### Volume per atom and net spin moment per atom of crystals that contain niobium

Collected here are 15 crystals that contain niobium together with their volume per atom and net spin moment per atom, as calculated in VASP with PBE. The mean atomic mass in the table is not a result of the calculations but follows directly from the formula.

```
crystal     structure  volume per atom (Å³)  mean atomic mass (u)  net moment per atom (μB)
Nb2Ni21B6       Fm-3m                 10.03                    51                      0.00
TiNb3Ni12        Pmm2                 12.23                    64                      0.00
Nb2Co3Pb     P6_3/mmc                 14.94                    95                      0.00
Nb5FeSn2       I4/mcm                 18.35                    95                      0.19
NbFe        CsCl type                 14.41                    74                      0.47
Nb6Co11B5        C2/m                 11.58                    57                      0.35
Nb4Ni4Si7      I4/mmm                 13.36                    54                      0.00
NbV2Ni4Pd5       Pmmn                 13.63                    80                      0.04
NbFePb2O6        Pmm2                 14.70                    66                      0.50
TiNbV2O8         Pmmm                 10.75                    31                      0.23
Zr2Nb3Fe     P6_3/mmc                 18.85                    86                      0.00
TaNb2Fe9       P6_3mc                 12.81                    72                      1.16
Ta3NbCo8          R3m                 12.64                    92                      0.19
ZrTi2NbO8        C222                 12.87                    34                      0.05
Nb5Fe4Si4        I4/m                 14.02                    62                      0.00
```

Crystals with a higher mean atomic mass tend to have a larger volume per atom as well. Not every pair fits, however. Compared with NbFePb2O6, Ta3NbCo8 has the higher mean atomic mass, 92 u against 66 u, and still its volume per atom of 12.64 Å³ is smaller than the 14.70 Å³ of NbFePb2O6.